The table below lists change in volume per atom, distance to the site's neighbours and density of states near the Fermi level for 10 point defects in crystals that contain ruthenium, all calculated with PBEsol in the unnamed plane-wave code.

```
crystal,crystal structure,defect,change in volume (%),mean distance to neighbours (Å),DOS within 0.4 eV of the Fermi level (states/eV per atom)
Ta6NbCu2Ru5,Pm,"Mn-doped, cell of 28 atoms",-0.64,2.8010,0.645
Ta2RuW,P4/mmm,"Mo-doped, cell of 32 atoms",-0.35,2.7377,0.568
KLaRuO4,I4mm,"12.5% N, +3% biaxial strain in the (001) plane",0.01,1.8411,0.779
Ba2RuSnO6,P4/mmm,"Sb-doped, cell of 40 atoms",0.11,1.9815,0.375
Ni3Pt2Ru,C2/m,8.33% Cu,0.22,2.6292,1.487
VRu,CsCl type,"Ti-doped, cell of 32 atoms",0.47,2.5888,1.585
AlRu,CsCl type,6.25% Sb,1.45,2.6076,0.713
Ru2B3,P6_3/mmc,2.38% Ga,1.47,2.0589,0.209
Ru,hcp,6.25% Au,1.51,2.7126,0.890
BaRuO3,P6_3/mmc,"Se-doped, cell of 30 atoms",5.10,2.3523,0.702
```

The distance to the site's neighbours gives little guide to the change in volume per atom here. The change in volume per atom ranges from −0.64 % for Mn-doped Ta6NbCu2Ru5 to 5.10 % for Se-doped BaRuO3.